**Mean nearest-neighbour distance and density of crystals that contain cobalt**

We calculated the mean nearest-neighbour distance and density of 9 crystals that contain cobalt with PET-MAD-S 1.6, using UPET. The results are given in the table. Unlike the other columns, the mean atomic mass comes from the formula, not from the calculations.

| crystal | structure | mean nearest-neighbour distance (Å) | density (g/cm³) | mean atomic mass (u) |
|---|---|---|---|---|
| Li2VCo3O8 | R-3m | 1.8922 | 4.82 | 26.4 |
| SrZrCo2O6 | P4/mmm | 1.9858 | 6.46 | 39.3 |
| TiCoSi | Pnma | 2.3781 | 5.84 | 45.0 |
| VCo2MoSi2 | Pmn2_1 | 2.3230 | 7.38 | 53.5 |
| Fe2Co | R32 | 2.3852 | 9.58 | 56.9 |
| CoMoSi | P-62m | 2.3629 | 8.18 | 61.0 |
| CoAs | Pnma | 2.2942 | 8.48 | 66.9 |
| SrCo2Ge2 | I4/mmm | 2.4989 | 6.69 | 70.1 |
| CoSb2 | P2_1/c | 2.5288 | 8.32 | 100.8 |

Of all entries, Fe2Co has the highest density (9.58 g/cm³). Li2VCo3O8 has the lowest (4.82 g/cm³). There is a tendency for the mean atomic mass to increase with the density.

An exception is Fe2Co. Its density is higher than that of SrCo2Ge2 (9.58 g/cm³ against 6.69 g/cm³), but its mean atomic mass is lower: 56.9 u against 70.1 u. SrCo2Ge2 is less dense than Fe2Co despite its heavier atoms, because each atom takes up more room, at 17.41 Å³ against 9.86 Å³. CoMoSi and CoSb2 are close in density (8.18 g/cm³, 8.32 g/cm³) but not in mean atomic mass (61.0 u, 100.8 u).